**Crystals that contain tantalum: Debye temperature, Young's modulus, mean nearest-neighbour distance and Poisson's ratio**

Calculated values of Debye temperature, Young's modulus, mean nearest-neighbour distance and Poisson's ratio are reported here for 15 crystals that contain tantalum. All calculations used PET-OMat-S+D3(BJ) as implemented in UPET 0.3.1.

| crystal | elastic Debye temperature (K) | Young's modulus (GPa) | mean nearest-neighbour distance (Å) | Poisson's ratio |
|---|---|---|---|---|
| TaCu3SeS3 (R3m) | 264.7 | 67.08 | 2.3302 | 0.25 |
| BaTa2Nb2O11 (R-3m) | 342.2 | 96.16 | 1.9369 | 0.31 |
| TaNb2Bi3 (Cm) | 214.8 | 108.60 | 2.8520 | 0.36 |
| TaInC2 (P6_3mc) | 304.4 | 120.41 | 2.0558 | 0.37 |
| Ti2TaVO8 (Cm) | 499.8 | 162.64 | 1.8817 | 0.35 |
| TaNbSb2 (P1) | 304.1 | 169.99 | 2.7726 | 0.30 |
| TaNbSb2 (Cc) | 304.4 | 170.33 | 2.7733 | 0.30 |
| TaV3O10 (P1) | 530.2 | 170.62 | 1.7775 | 0.26 |
| TaNbSb2 (C2) | 305.1 | 171.03 | 2.7730 | 0.30 |
| Ta3VO10 (P1) | 445.2 | 179.92 | 1.8631 | 0.26 |
| TaFeSb (half-Heusler) | 357.1 | 229.15 | 2.5519 | 0.28 |
| TaNb2P3 (Cm) | 506.0 | 299.46 | 2.5147 | 0.26 |
| TaVO4 (R-3m) | 589.0 | 309.88 | 2.0795 | 0.30 |
| TaNb2N3 (Cm) | 692.4 | 554.54 | 2.2148 | 0.23 |
| TaNbN2 (C2) | 663.3 | 564.25 | 2.2071 | 0.23 |

Crystals with a higher Debye temperature tend to have a higher Young's modulus as well. BaTa2Nb2O11 and TaNbSb2 (P1) do not follow this tendency. BaTa2Nb2O11 has the higher Debye temperature (342.2 K against 304.1 K), but its Young's modulus is lower (96.16 GPa against 169.99 GPa). Averaged over the 4 entries that contain antimony, the Debye temperature is 317.7 K, compared with 459.3 K for the rest.